Computed distance to the site's neighbours and change in volume per atom for point defects in crystals that contain magnesium

Below are 12 point defects in crystals that contain magnesium with their distance to the site's neighbours and change in volume per atom. All values were calculated with PBEsol in the unnamed code.

| crystal | crystal structure | defect | mean distance to neighbours (Å) | change in volume (%) |
|---|---|---|---|---|
| MgCu2GeTe4 | I-42m | Hg-doped, cell of 40 atoms | 2.8051 | 2.255 |
| Mg2Cd2Te3Se | C2 | 16.7% Sb | 2.7797 | −0.288 |
| Mg2Ge | antifluorite | Li-doped, cell of 48 atoms | 2.7685 | −0.226 |
| Mg2C | antifluorite | Pb-doped, cell of 48 atoms | 2.5889 | 2.747 |
| MgTe | wurtzite | Co-doped, cell of 48 atoms | 2.5684 | −1.133 |
| Mg5Zn3O8 | R3m | 12.5% F | 2.3807 | 11.593 |
| BaMgF4 | Cmc2_1 | 6.25% Cl | 2.3482 | 5.966 |
| La2MgHfO6 | P2_1/c | 4.17% N | 2.3105 | 0.454 |
| Mg4ZnO5 | C2/m | 8.33% Li | 2.1552 | −0.678 |
| MgHfTiO5 | Amm2 | V-doped, cell of 48 atoms | 1.9674 | −1.566 |
| MgZn3O4 | P-4m2 | N-doped, cell of 32 atoms | 1.9312 | −0.107 |
| MgZnO2 | Pmc2_1 | 25% Ga | 1.9095 | 1.906 |

There is no obvious link between the distance to the site's neighbours and the change in volume per atom here. Split the table into the 6 crystals that contain oxygen and the rest, and the mean distance to the site's neighbours is 2.1091 Å in the first group and 2.6431 Å in the second. The distance to the site's neighbours ranges from 1.9095 Å for MgZnO2 with 25% Ga up to 2.8051 Å for Hg-doped MgCu2GeTe4.